This data set lists the mean nearest-neighbour distance, density of states near the Fermi level and work function of 7 films that contain molybdenum, all calculated with LDA in SIESTA.

| crystal | crystal structure | film | mean nearest-neighbour distance (Å) | DOS within 0.2 eV of the Fermi level (states/eV per atom) | work function (eV) |
|---|---|---|---|---|---|
| TiMo(100) | Cmmm | 14.3 Å | 2.58 | 1.191 | 3.3 |
| Nb2WMo2(100) | C2/m | 13.0 Å | 2.65 | 0.650 | 3.5 |
| Nb3W2Mo4(10-10) | – | 12 Å, W at the surface | 2.61 | 0.713 | 3.9 |
| MoB(001) | Cmcm | 6.1 Å | 2.02 | 0.663 | 4.4 |
| VMoN2(10-10) | P-3m1 | 7.3 Å | 2.01 | 0.625 | 4.6 |
| Ti3Mo2Ge10(001) | – | 11 Å, Mo at the surface | 2.57 | 0.720 | 4.6 |
| W2Mo(001) | Fmmm | 20.0 Å | 2.68 | 0.619 | 4.8 |

In this table, the density of states near the Fermi level and the mean nearest-neighbour distance show no clear relation to each other. Of all crystals in the table, W2Mo(001) has the largest mean nearest-neighbour distance (2.68 Å) and VMoN2(10-10) the smallest (2.01 Å).